The table below lists the substitution energy and distance to the site's neighbours of 8 point defects in crystals that contain copper, all calculated with LDA in VASP.

```
crystal	crystal structure	defect	substitution energy (eV)	mean distance to neighbours (Å)
Sr2Cu3Cl2O4	I4/mmm	Se-doped, cell of 33 atoms	2.50	2.92
Cu4SeO	P-43m	Bi-doped, cell of 24 atoms	1.65	2.52
AlCu6Ir	R-3m	Sn-doped, cell of 32 atoms	1.01	2.56
Al5Cu2	P-1	Ga-doped, cell of 35 atoms	0.17	2.71
TiNiCu	I4mm	Pd-doped, cell of 27 atoms	-0.18	2.58
CuAuO	Cmme	Hg-doped, cell of 24 atoms	-0.27	2.48
AlCu3	Fm-3m	Ni-doped, cell of 32 atoms	-0.52	2.45
Sr2CuO4	I4/mmm	Zn-doped, cell of 35 atoms	-0.56	1.96
```

Crystals with a larger distance to the site's neighbours mostly have a higher substitution energy as well. Ga-doped Al5Cu2 and Bi-doped Cu4SeO go against this. Although Ga-doped Al5Cu2 has the larger distance to the site's neighbours of the two, 2.71 Å against 2.52 Å, its substitution energy is lower, 0.17 eV against 1.65 eV. The substitution energy spans from -0.56 eV for Zn-doped Sr2CuO4 to 2.50 eV for Se-doped Sr2Cu3Cl2O4.

All defects are neutral, and their energies refer to atoms exchanged with the pure elements.